The values in the table below are the volume per atom, elastic constant C12 and minimum optical phonon frequency of 10 crystals that contain indium, calculated with PET-OMat-S+D3(BJ) using UPET 0.3.1.

| crystal | structure | volume per atom (Å³) | C12 (GPa) | min. optical phonon at Γ (cm⁻¹) |
|---|---|---|---|---|
| LiInCl4 | R-3m | 22.4 | 37 | −98.6 |
| InTe | P6_3/mmc | 35.4 | 18 | 17.0 |
| GaInSe2 | P6_3mc | 27.0 | 25 | 18.1 |
| GaInS2 | P3m1 | 23.7 | 26 | 18.5 |
| GaInS2 | P6_3mc | 23.8 | 27 | 22.1 |
| Al2Ga2InSb5 | R3m | 30.2 | 33 | 27.6 |
| InAlSb2 | P-4m2 | 31.9 | 21 | 40.8 |
| GaInP2 | P3m1 | 22.9 | 50 | 42.9 |
| InBSbP | P3m1 | 21.6 | 39 | 63.5 |
| Y2In3N5 | R-3m | 13.4 | 108 | 71.0 |

- Of all the crystals in the table, Y2In3N5 has the highest elastic constant C12, at 108 GPa, while InTe has the lowest, at 18 GPa.
- The volume per atom and the elastic constant C12 broadly run against each other here, so that a larger volume per atom usually comes with a lower elastic constant C12.
- An example that does not follow the pattern is Al2Ga2InSb5, whose volume per atom of 30.2 Å³ exceeds the 23.7 Å³ of GaInS2 (P3m1), while the elastic constant C12 of Al2Ga2InSb5 (33 GPa) is higher than that of GaInS2 (P3m1) (26 GPa).

In the phonon table, any negative frequency should be read as an imaginary one. Where one appears, the structure is not stable in this form.